For each of 9 point defects in crystals that contain oxygen, the table gives the maximum gap near the Fermi level and maximum atomic spin moment as calculated with LAK in VASP 6.6.1. The geometries come from a prior relaxation carried out with LDA.

<table>
<tr><th>crystal</th><th>crystal structure</th><th>defect</th><th>max. gap near the Fermi level (eV)</th><th>max. spin moment of an atom (μB)</th></tr>
<tr><td>KLiMnO2</td><td>C2/m</td><td>Fe-doped, cell of 30 atoms</td><td>1.1</td><td>4.33</td></tr>
<tr><td>LuAlO3</td><td>R32</td><td>4.17% P</td><td>2.0</td><td>0.28</td></tr>
<tr><td>Ta2O5</td><td>Cmmm</td><td>25% Zr</td><td>2.8</td><td>0.22</td></tr>
<tr><td>CaHf2O5</td><td>Cmcm</td><td>N-doped, cell of 32 atoms</td><td>3.0</td><td>0.58</td></tr>
<tr><td>MgSiO3</td><td>C2/m</td><td>N-doped, cell of 30 atoms</td><td>3.3</td><td>0.58</td></tr>
<tr><td>Sr2MgWO6</td><td>I4/m</td><td>Mg vacancy, cell of 39 atoms</td><td>3.5</td><td>0.19</td></tr>
<tr><td>ZrHfO4</td><td>P-4m2</td><td>Hf vacancy, +2.4% biaxial strain in the (001) plane, cell of 47 atoms</td><td>3.6</td><td>0.62</td></tr>
<tr><td>Ba3TiO5</td><td>I4/mcm</td><td>Ba vacancy (10-fold site), cell of 35 atoms</td><td>3.8</td><td>0.40</td></tr>
<tr><td>Si3GeO8</td><td>C2/m</td><td>Si vacancy (site 2 of 2), cell of 35 atoms</td><td>4.9</td><td>0.41</td></tr>
</table>

I see no clear connection between the maximum gap near the Fermi level and the maximum atomic spin moment of these crystals. The maximum atomic spin moment is largest for Fe-doped KLiMnO2 (4.33 μB) and smallest for the Mg vacancy in Sr2MgWO6 (0.19 μB).